The table lists the distance to the site's neighbours and change in volume per atom of 16 point defects in crystals that contain gallium, calculated with PBE in VASP.

```json
[
  {"crystal": "AlGa3InAs5", "crystal structure": "Imm2", "defect": "20% Si", "mean distance to neighbours (Å)": 2.471, "change in volume (%)": -0.900},
  {"crystal": "AlGa3Sb4", "crystal structure": "P-43m", "defect": "Zn-doped, cell of 32 atoms", "mean distance to neighbours (Å)": 2.645, "change in volume (%)": -0.520},
  {"crystal": "Al3Ga3PN5", "crystal structure": "P3m1", "defect": "Si-doped, cell of 36 atoms", "mean distance to neighbours (Å)": 1.799, "change in volume (%)": -0.349},
  {"crystal": "GaAlAs2", "crystal structure": "P4/mmm", "defect": "Zn-doped, cell of 32 atoms", "mean distance to neighbours (Å)": 2.721, "change in volume (%)": 0.012},
  {"crystal": "GaB2P3", "crystal structure": "Cmc2_1", "defect": "Ge-doped, cell of 24 atoms", "mean distance to neighbours (Å)": 2.348, "change in volume (%)": 0.039},
  {"crystal": "Al3Ga2InSb6", "crystal structure": "P3m1", "defect": "Mg-doped, cell of 36 atoms", "mean distance to neighbours (Å)": 2.799, "change in volume (%)": 0.341},
  {"crystal": "GaSb", "crystal structure": "zinc blende", "defect": "6.25% Si", "mean distance to neighbours (Å)": 2.667, "change in volume (%)": 0.531},
  {"crystal": "AlGa3Sb3P", "crystal structure": "Cm", "defect": "16.7% Ge", "mean distance to neighbours (Å)": 2.662, "change in volume (%)": 0.991},
  {"crystal": "AlGa5As6", "crystal structure": "P3m1", "defect": "Hg-doped, cell of 36 atoms", "mean distance to neighbours (Å)": 2.630, "change in volume (%)": 1.100},
  {"crystal": "AlGaInN3", "crystal structure": "Cm", "defect": "Pb-doped, cell of 36 atoms", "mean distance to neighbours (Å)": 2.299, "change in volume (%)": 1.358},
  {"crystal": "Al3GaB2As6", "crystal structure": "Cm", "defect": "Sn-doped, cell of 36 atoms", "mean distance to neighbours (Å)": 2.584, "change in volume (%)": 1.487},
  {"crystal": "AlGa5P6", "crystal structure": "P3m1", "defect": "6.67% Sn", "mean distance to neighbours (Å)": 2.546, "change in volume (%)": 1.881},
  {"crystal": "GaInAs2", "crystal structure": "P-4m2", "defect": "Sn-doped, cell of 32 atoms", "mean distance to neighbours (Å)": 2.705, "change in volume (%)": 2.241},
  {"crystal": "Ga3As2P", "crystal structure": "P3m1", "defect": "Se-doped, cell of 24 atoms", "mean distance to neighbours (Å)": 2.613, "change in volume (%)": 2.947},
  {"crystal": "Al2GaIn2N5", "crystal structure": "R3m", "defect": "S-doped, cell of 30 atoms", "mean distance to neighbours (Å)": 2.408, "change in volume (%)": 4.825},
  {"crystal": "LaGaO3", "crystal structure": "R-3c", "defect": "16.7% F", "mean distance to neighbours (Å)": 2.376, "change in volume (%)": 11.355}
]
```

The change in volume per atom ranges from −0.900 % for AlGa3InAs5 with 20% Si to 11.355 % for LaGaO3 with 16.7% F. In this table, the change in volume per atom and the distance to the site's neighbours show no clear relation to each other.